## Elastic constant C44, transverse speed of sound and elastic constant C13 for a set of crystals of two elements

Below are 10 crystals of two elements with their elastic constant C44, transverse speed of sound and elastic constant C13. The values come from calculations with PBEsol, run in the unnamed code.

```
crystal         C44 (GPa)  transverse speed of sound (km/s)  C13 (GPa)
Nb8Sn (I4/mmm)      51.06                             2.099     138.70
IrRu (P-3m1)       121.50                             3.136     216.05
Ga7In (I4/mmm)       8.00                             1.269      53.50
Sc3O (P6_322)       53.76                             3.799      50.45
ZnO (wurtzite)      36.03                             2.651     109.17
PdRu (P-3m1)        60.57                             2.770     161.56
CdO (wurtzite)      17.93                             1.559      91.23
InAu2 (I4/mmm)      21.39                             1.112     107.20
InPd5 (P-62m)       43.79                             2.150     129.92
InAg5 (P-62m)       24.60                             1.587      74.69
```

The largest value of the elastic constant C44 is 121.50 GPa, for IrRu. The smallest is 8.00 GPa, for Ga7In. Crystals with a higher elastic constant C44 mostly have a higher transverse speed of sound. Compare Nb8Sn and ZnO. Nb8Sn has a higher elastic constant C44, 51.06 GPa against 36.03 GPa. Yet its transverse speed of sound is lower, 2.099 km/s against 2.651 km/s.